**Computed maximum atomic spin moment, formation energy and density of states near the Fermi level for a set of crystals of space group Pm that contain selenium**

For 10 crystals of space group Pm that contain selenium, we report the maximum atomic spin moment, formation energy and density of states near the Fermi level as obtained from calculations with PBE+D3(BJ), run in GPAW 26.7.0. The mean atomic mass in the table is not a result of the calculations but follows directly from the chemical formula.

| crystal | max. spin moment of an atom (μB) | formation energy (eV/atom) | DOS within 0.2 eV of the Fermi level (states/eV per atom) | mean atomic mass (u) |
|---|---|---|---|---|
| VAlSe2S2 | 0.33 | -0.753 | 0.41 | 50 |
| VGaSe2S2 | 0.33 | -0.563 | 0.48 | 57 |
| VSnSe3S | 0.87 | -0.502 | 0.51 | 73 |
| TiVSe3S | 0.91 | -0.964 | 0.52 | 61 |
| ZrVSe2S2 | 1.08 | -1.117 | 0.48 | 61 |
| VAlTe2Se2 | 1.10 | -0.447 | 0.52 | 82 |
| HfVSe3S | 1.15 | -1.029 | 0.45 | 83 |
| TiVTe2Se2 | 1.17 | -0.704 | 0.55 | 85 |
| ZrVTe2Se2 | 1.29 | -0.776 | 0.52 | 93 |
| HfVTe2Se2 | 1.35 | -0.755 | 0.48 | 107 |

- Across the table, crystals with a larger maximum atomic spin moment tend to have a higher mean atomic mass as well, although the trend is not strict.
- Set against VSnSe3S, ZrVSe2S2 breaks the pattern: with 1.08 μB its maximum atomic spin moment is larger than the 0.87 μB of VSnSe3S, but with 61 u its mean atomic mass is lower than the 73 u of VSnSe3S.
- For the 6 crystals that contain sulfur, the mean maximum atomic spin moment comes to 0.78 μB, against 1.23 μB for the other entries.